Calculated defect formation energy, maximum shift of a host atom and outward shift of the neighbours of point defects in crystals that contain sulfur

We compute the defect formation energy, maximum shift of a host atom and outward shift of the neighbours of 15 point defects in crystals that contain sulfur with PET-OMat-S+D3(BJ), using UPET, and collect the results in the table below.

| crystal | crystal structure | defect | defect formation energy (eV) | max. shift of a host atom (Å) | mean outward shift of neighbours (Å) |
|---|---|---|---|---|---|
| HfSeS | P2/m | Se-on-Hf antisite (next to 4 S and 2 Se), −3% biaxial strain in the (100) plane, cell of 24 atoms | 5.7 | 0.038 | −0.03 |
| Li5CuSO2 | P4/mmm | Li-on-Cu antisite, cell of 36 atoms | −1.8 | 0.043 | −0.04 |
| W2Mo2SeS7 | Pm | S vacancy (site 3 of 7), cell of 23 atoms | 3.5 | 0.065 | −0.02 |
| Hf4TeSe6S | Pm | Se vacancy (site 1 of 6), cell of 23 atoms | 3.7 | 0.076 | 0.06 |
| ZrTiS4 | P3m1 | Ti vacancy, cell of 23 atoms | 7.6 | 0.092 | −0.01 |
| Zn5CdS6 | P3m1 | Zn vacancy (site 3 of 5), cell of 47 atoms | 3.8 | 0.158 | −0.07 |
| Ga2SeS | R3m | Ga-on-S antisite, cell of 28 atoms | 3.1 | 0.216 | 0.12 |
| ZrHf2Se2S4 | C2/m | Se vacancy, cell of 26 atoms | 3.0 | 0.256 | 0.25 |
| In2SeS | R3m | Se vacancy, cell of 27 atoms | 2.0 | 0.388 | −0.34 |
| Sn2SeS3 | – | Sn-on-Se antisite, sheet, cell of 36 atoms | 1.3 | 0.693 | 0.12 |
| GaIn3Se3S | P3m1 | S vacancy, cell of 31 atoms | 2.9 | 0.820 | 0.30 |
| MgCd4Te4S | Cm | Te vacancy (site 2 of 4), cell of 29 atoms | 2.6 | 0.855 | −0.32 |
| InS | P-6m2 | In vacancy (site 1 of 2), +3% biaxial strain in the (0001) plane, cell of 31 atoms | 3.0 | 0.890 | 0.04 |
| Hf3SeS5 | Cm | Hf vacancy (next to 4 S and 2 Se), cell of 26 atoms | 6.8 | 1.021 | 0.08 |
| In4Se3S | P3m1 | In vacancy (site 2 of 4), cell of 31 atoms | 2.3 | 1.350 | −0.78 |

With 0.30 Å, the S vacancy in GaIn3Se3S reaches the largest outward shift of the neighbours of the set. The In vacancy in In4Se3S marks the other end with −0.78 Å. The entries do not reveal a consistent dependence of the outward shift of the neighbours on the defect formation energy.

All defects are neutral, and their energies refer to atoms exchanged with the pure elements.